The table below lists the maximum zone-centre phonon frequency without LO shift, Young's modulus and mean nearest-neighbour distance of 16 crystals of three elements, as I calculated them with PET-OMat-S in UPET.

```
crystal	max. phonon at Γ, no LO shift (cm⁻¹)	Young's modulus (GPa)	mean nearest-neighbour distance (Å)
InNi4Sb (P-6m2)	247	86.55	2.523
MnFe4Co3 (Im-3m)	314	232.10	2.451
CoAg2Sn (P4/nmm)	214	67.56	2.727
ScNbSi4 (I4/mmm)	408	172.76	2.621
Sc7InN8 (C2/m)	620	327.69	2.240
HfCo4Mo (F-43m)	340	212.34	2.515
Sc3BBi (Pm-3m)	491	147.43	2.540
MnFe2Co2 (C2/m)	297	207.34	2.448
TlFe3Se3 (P6_3/m)	285	24.99	2.603
Na2NiAs2 (Cmcm)	332	40.98	2.653
Mn6FePd (Pm-3)	270	162.32	2.279
ZrHfGa6 (I4mm)	229	129.95	2.813
NbMoN2 (P-6)	655	294.45	2.066
Ti5CN4 (C2/m)	663	419.32	2.120
W2SiGe (Pmmm)	318	157.91	2.587
EuMnSb2 (I4/mmm)	181	50.08	2.996
```

Crystals with a higher Young's modulus mostly have a higher maximum zone-centre phonon frequency without LO shift as well. The tendency does not hold for MnFe4Co3 and Sc3BBi. The Young's modulus of MnFe4Co3 is higher (232.10 GPa against 147.43 GPa), but its maximum zone-centre phonon frequency without LO shift (314 cm⁻¹) is lower than that of Sc3BBi (491 cm⁻¹). The maximum zone-centre phonon frequency without LO shift of Ti5CN4, 663 cm⁻¹, is the highest in the table, and that of EuMnSb2, 181 cm⁻¹, is the lowest.